Crystals that contain tantalum: density and mean nearest-neighbour distance

For 8 crystals that contain tantalum, we calculated the density and mean nearest-neighbour distance with CHGNet 0.3.0+D3(BJ), using the chgnet package. The results are collected in the table below. The column with the mean atomic mass needs no calculation, since the formula fixes it.

```json
[
  {"crystal": "Li4TaCo3O8 (R-3m)", "density (g/cm³)": 5.857, "mean nearest-neighbour distance (Å)": 2.04, "mean atomic mass (u)": 32.09},
  {"crystal": "Li2TaVO6 (R3)", "density (g/cm³)": 5.483, "mean nearest-neighbour distance (Å)": 1.89, "mean atomic mass (u)": 34.18},
  {"crystal": "Ta2Mo2O11 (R-3m)", "density (g/cm³)": 5.124, "mean nearest-neighbour distance (Å)": 1.83, "mean atomic mass (u)": 48.65},
  {"crystal": "LaYTaNbO8 (P2)", "density (g/cm³)": 6.657, "mean nearest-neighbour distance (Å)": 2.00, "mean atomic mass (u)": 52.47},
  {"crystal": "Ta2ZnO6 (C2/m)", "density (g/cm³)": 7.830, "mean nearest-neighbour distance (Å)": 1.89, "mean atomic mass (u)": 58.14},
  {"crystal": "Ta2O5 (P2_1/m)", "density (g/cm³)": 8.581, "mean nearest-neighbour distance (Å)": 1.87, "mean atomic mass (u)": 63.13},
  {"crystal": "Ta2O5 (I4/mmm)", "density (g/cm³)": 5.517, "mean nearest-neighbour distance (Å)": 1.92, "mean atomic mass (u)": 63.13},
  {"crystal": "TaNb3N4 (Pmm2)", "density (g/cm³)": 9.893, "mean nearest-neighbour distance (Å)": 2.22, "mean atomic mass (u)": 64.46}
]
```

- As a rule, the mean atomic mass tends to be higher where the density is higher.
- An example that does not fit is Li4TaCo3O8, whose density (5.857 g/cm³) is higher than that of Ta2Mo2O11 (5.124 g/cm³), although its mean atomic mass (32.09 u) is lower than that of Ta2Mo2O11 (48.65 u).
- Density is the mean atomic mass divided by the volume per atom. The atoms of Ta2Mo2O11 are heavier than those of Li4TaCo3O8, yet Ta2Mo2O11 is less dense, because its volume per atom of 15.77 Å³ is larger than the 9.10 Å³ of Li4TaCo3O8.
- Li2TaVO6 and Ta2O5 (I4/mmm) have nearly the same density (5.483 g/cm³ and 5.517 g/cm³), but clearly different mean atomic mass: 34.18 u against 63.13 u.
- The highest density belongs to TaNb3N4, at 9.893 g/cm³. The lowest belongs to Ta2Mo2O11, at 5.124 g/cm³.